## Lattice parameter a and bulk modulus for a set of crystals of the Cu3Au type

This table gives the lattice parameter a and bulk modulus for 12 crystals of the Cu3Au type. The values come from calculations with PBEsol, done in CP2K. The column with the mean atomic mass is not a computed result. It is derived from the formula.

```
crystal   a (Å)  mean atomic mass (u)  bulk modulus (GPa)
TiAl3    3.9652                  32.2                 110
AlPd3    3.8612                  86.6                 191
CaSn3    4.7645                  99.1                  45
NbCd3    4.2600                 107.5                 109
InCd3    4.4729                 113.0                  53
TaCd3    4.2489                 129.5                 116
Ag3Pb    4.2881                 132.7                  84
Sn3Pb    4.8749                 140.8                  50
TiPt3    3.9024                 158.3                 274
CaPb3    4.9776                 165.4                  39
NbPt3    3.9542                 169.5                 286
SnPb3    4.9774                 185.1                  46
```

The bulk modulus ranges from 39 GPa for CaPb3 to 286 GPa for NbPt3. In most cases, a larger lattice parameter a goes with a lower bulk modulus. Compare NbPt3 with AlPd3. The lattice parameter a is larger for NbPt3 (3.9542 Å) than for AlPd3 (3.8612 Å). Still, the bulk modulus of NbPt3 is higher, at 286 GPa against 191 GPa. TiAl3 and NbPt3 have nearly the same lattice parameter a, 3.9652 Å and 3.9542 Å. Their bulk modulus differs clearly, 110 GPa against 286 GPa. Among the crystals, 4 contain lead. Their mean bulk modulus is 55 GPa, against 148 GPa for the rest.